Films with (010) faces and their calculated surface energy, mean nearest-neighbour distance and work function

Table 1 gives calculated values of surface energy, mean nearest-neighbour distance and work function for 12 films with (010) faces. The calculations used PBEsol and were run in CP2K.

```
crystal          crystal structure    film  surface energy (J/m²)  mean nearest-neighbour distance (Å)  work function (eV)
NiGe(010)                     Pnma   6.9 Å                  1.712                                2.336                4.70
TaW(010)                      Cmme   4.6 Å                  3.152                                2.654                4.94
NiPtSi2(010)                Pmc2_1  17.3 Å                  2.447                                2.320                4.93
TiPtSi2(010)                Pmn2_1  16.4 Å                  1.859                                2.502                4.08
HfTiGe2(010)                P2_1/m  11.4 Å                  1.717                                2.604                3.70
NiP(010)                      Pbca  10.3 Å                  1.140                                2.212                5.10
Sr2PdO3(010)                  Immm   6.0 Å                  1.219                                2.185                3.51
HfTi2CN2(010)                 Immm   4.4 Å                  1.769                                2.106                2.80
Si3Ge4Sn2C(010)               Imm2   4.0 Å                  0.720                                2.443                4.32
VSn2(010)                     Fddd   4.7 Å                  0.973                                2.576                4.25
AuSn4(010)                    Ccce   5.9 Å                  0.389                                2.867                3.85
YGe(010)                      Cmcm   5.4 Å                  1.114                                2.879                2.67
```

The table shows no clear relation between the surface energy and the mean nearest-neighbour distance. At 2.879 Å, the mean nearest-neighbour distance of YGe(010) is the largest in the set. At 2.106 Å, that of HfTi2CN2(010) is the smallest.